## Computed band gap and electron affinity for single layers

For this numerical experiment the band gap and electron affinity of 13 single layers were calculated with optB86b-vdW, using VASP, and the results are collected in the following table. The crystal structures were taken from an earlier relaxation with PBE.

```json
[
  {"crystal": "CoCl2", "band gap (eV)": 0.23, "electron affinity (eV)": 6.23},
  {"crystal": "ZrHfS4", "band gap (eV)": 1.19, "electron affinity (eV)": 5.37},
  {"crystal": "BiSbSe3", "band gap (eV)": 0.64, "electron affinity (eV)": 5.25},
  {"crystal": "BiSbTeSe2", "band gap (eV)": 0.82, "electron affinity (eV)": 5.00},
  {"crystal": "Sb2TeSe2", "band gap (eV)": 0.75, "electron affinity (eV)": 4.93},
  {"crystal": "InS", "band gap (eV)": 1.66, "electron affinity (eV)": 4.83},
  {"crystal": "GaInS2", "band gap (eV)": 1.84, "electron affinity (eV)": 4.62},
  {"crystal": "WMo3S8", "band gap (eV)": 1.69, "electron affinity (eV)": 4.37},
  {"crystal": "WMoS4", "band gap (eV)": 1.72, "electron affinity (eV)": 4.28},
  {"crystal": "PbPS3", "band gap (eV)": 2.05, "electron affinity (eV)": 4.20},
  {"crystal": "GaS", "band gap (eV)": 2.29, "electron affinity (eV)": 4.12},
  {"crystal": "SiPS3", "band gap (eV)": 1.50, "electron affinity (eV)": 4.12},
  {"crystal": "WS2", "band gap (eV)": 1.82, "electron affinity (eV)": 4.06}
]
```

Within the table, GaS has the largest band gap, at 2.29 eV, while CoCl2 has the smallest, at 0.23 eV. Crystals with a larger electron affinity tend to have a smaller band gap, although the trend is not strict.

An exception to the trend appears when GaInS2 is compared with SiPS3. The electron affinity of GaInS2, 4.62 eV, is larger than that of SiPS3, 4.12 eV, and still its band gap is larger, 1.84 eV against 1.50 eV. The 9 crystals that contain sulfur have a mean band gap of 1.75 eV, while the remaining crystals average 0.61 eV.